7 crystals of space group R-3 that contain oxygen, each with its lattice thermal conductivity at 300 K and elastic constant C11. The numbers come from my PET-OMat-S calculations in UPET 0.3.1.

| crystal | lattice thermal conductivity at 300 K (W/(m K)) | C11 (GPa) |
|---|---|---|
| CsAlC2O6 | 2.90 | 154.2 |
| RbAlC2O6 | 3.56 | 173.4 |
| KAlC2O6 | 4.85 | 184.1 |
| MgSnO3 | 9.98 | 270.1 |
| MgTiO3 | 8.91 | 309.5 |
| MgGeO3 | 12.36 | 331.6 |
| MgSiO3 | 20.26 | 416.7 |

Crystals with a higher elastic constant C11 mostly have a higher lattice thermal conductivity at 300 K too. One exception: MgTiO3 has a higher elastic constant C11 than MgSnO3, 309.5 GPa against 270.1 GPa, but its lattice thermal conductivity at 300 K is lower, 8.91 W/(m K) against 9.98 W/(m K). In the series MgSiO3 416.7 GPa, MgGeO3 331.6 GPa, MgSnO3 270.1 GPa, one element steps down its group, and the elastic constant C11 falls at each step.